**Computed minimum direct gap and electron affinity for sheets that contain sulfur**

The minimum direct gap and electron affinity of 9 sheets that contain sulfur are listed in the table below. All values were calculated with r2SCAN+D3(BJ) in VASP.

```
crystal,form,minimum direct gap (eV),electron affinity (eV)
HfSnSe2S2,single layer,1.3,6.16
ZrSn2S6,single layer,1.8,5.61
PdPt3S8,2 layers,1.1,5.34
ZrS2,4 layers,2.0,5.34
MnS2,single layer,0.9,5.30
SnS2,"parallel, S over a deeper S",2.2,5.15
WS3,single layer,1.3,4.67
InS,4 layers,1.5,4.60
SrBiS2F,2 layers,0.9,4.36
```

For the crystals considered here, minimum direct gap and electron affinity vary largely independently of each other. Averaged over the 3 crystals that contain tin, the minimum direct gap is 1.8 eV. For the other crystals, the average is 1.3 eV.